## Sheets that contain tellurium: computed mean nearest-neighbour distance, interlayer binding energy and layer spacing

For 8 sheets that contain tellurium, the mean nearest-neighbour distance, interlayer binding energy and layer spacing were calculated with rev-vdW-DF2 using Quantum ESPRESSO, and the results are collected in the following table.

| crystal | form | mean nearest-neighbour distance (Å) | binding energy of the two layers (J/m²) | layer spacing (Å) |
|---|---|---|---|---|
| CoTe2 | parallel, Te over a deeper Te | 2.55 | 0.64 | 5.60 |
| MoTe2 | parallel, Te over a hollow | 2.74 | 0.34 | 7.08 |
| WTe2 | parallel, Te over a hollow | 2.74 | 0.33 | 7.11 |
| PtTe | turned 180°, Te over Te | 2.64 | 0.39 | 7.23 |
| MoTeSe | turned 180°, Te over Se | 2.61 | 0.23 | 7.42 |
| GaInTe2 | parallel, Te over a hollow | 2.71 | 0.24 | 8.66 |
| PbBi2Te4 | turned 180°, Te over a deeper Te | 3.14 | 0.29 | 14.33 |
| GeBi2Te4 | parallel, Te over Te | 3.04 | 0.19 | 14.92 |

A tendency can be seen for the interlayer binding energy to be lower in crystals whose layer spacing is larger. For PbBi2Te4 and MoTeSe the tendency does not hold. With 14.33 Å, the layer spacing of PbBi2Te4 is larger than the 7.42 Å of MoTeSe, yet its interlayer binding energy, 0.29 J/m², is higher than 0.23 J/m². GeBi2Te4 has the largest layer spacing in the table, 14.92 Å, and CoTe2 the smallest layer spacing, 5.60 Å.